Below are the calculated electron affinity, mean nearest-neighbour distance and minimum direct gap of 10 films with (010) faces that contain nitrogen. The calculations used PBE as implemented in VASP.

```
crystal,crystal structure,film,electron affinity (eV),mean nearest-neighbour distance (Å),minimum direct gap (eV)
Y3Sc2InN6(010),–,"7 Å, Y at the surface",2.51,2.31,0.782
YScN2(010),C2/m,8.3 Å,2.62,2.19,0.327
TaNO(010),P2_1/c,5.1 Å,2.63,1.93,0.691
Sc3In2N5(010),Immm,9.2 Å,2.73,2.24,1.269
ScAl2GaN4(010),Cm,6.5 Å,2.77,1.87,2.358
Sc2GaN3(010),Immm,9.0 Å,3.09,2.17,1.034
ZnSiN2(010),Pna2_1,9.5 Å,3.63,1.79,2.600
Si2N2O(010),Cmc2_1,5.5 Å,3.76,1.64,2.743
NaNO2(010),Imm2,11.0 Å,4.28,1.56,2.054
Ge2SiN4(010),P2_1/m,6.1 Å,4.86,1.73,1.293
```

Crystals with a larger mean nearest-neighbour distance tend to have a smaller minimum direct gap, though not in every case. The tendency does not hold for Sc3In2N5(010) and TaNO(010). Although the mean nearest-neighbour distance of Sc3In2N5(010) is larger (2.24 Å compared with 1.93 Å), its minimum direct gap of 1.269 eV is larger than the 0.691 eV of TaNO(010). Here, too, the tendency does not hold. For Y3Sc2InN6(010), the mean nearest-neighbour distance is larger than for YScN2(010) (2.31 Å and 2.19 Å), whereas the minimum direct gap is larger (0.782 eV and 0.327 eV).